## Values of minimum direct gap and electron affinity obtained for films that contain arsenic

The table below lists the minimum direct gap and electron affinity of 15 films that contain arsenic, as calculated with HSE06@PBE in GPAW. Relaxation of the crystal structures had been carried out beforehand with PBEsol.

| crystal | crystal structure | film | minimum direct gap (eV) | electron affinity (eV) |
|---|---|---|---|---|
| In2AsP(11-20) | P3m1 | 4.2 Å | 2.484 | 3.3 |
| Ga3SbAs2(010) | Cc | 3.6 Å | 2.377 | 3.3 |
| GaIn3As2P2(010) | Cm | 4.2 Å | 2.452 | 3.4 |
| AlAs(10-10) | wurtzite | 10.4 Å | 2.364 | 3.5 |
| Al2BAs3(11-20) | P3m1 | 3.8 Å | 2.272 | 3.6 |
| AlInAs2(11-20) | R3m | 8.3 Å | 1.939 | 3.7 |
| GaAs(110) | zinc blende | 16.0 Å | 1.507 | 3.8 |
| Ga4SbAsP2(010) | Cm | 8.0 Å | 2.048 | 3.8 |
| MgGeAs2(010) | Pna2_1 | 4.2 Å | 1.952 | 3.9 |
| AlAsN2O(010) | Cc | 5.8 Å | 3.232 | 3.9 |
| AlIn2As3(010) | Imm2 | 18.9 Å | 1.410 | 3.9 |
| Ga5SbAs4(010) | Imm2 | 10.2 Å | 1.178 | 4.0 |
| NaMgAs(101) | P4/nmm | 11.2 Å | 1.105 | 4.1 |
| Al2AsP(11-20) | R3m | 11.8 Å | 2.209 | 4.2 |
| AlGa2As2P(100) | I-4m2 | 5.9 Å | 1.327 | 4.8 |

On the whole, where the minimum direct gap was larger, the electron affinity was smaller. One exception was AlAsN2O(010), whose minimum direct gap of 3.232 eV was larger than the 2.272 eV of Al2BAs3(11-20), while its electron affinity, 3.9 eV, was larger than that of Al2BAs3(11-20), 3.6 eV.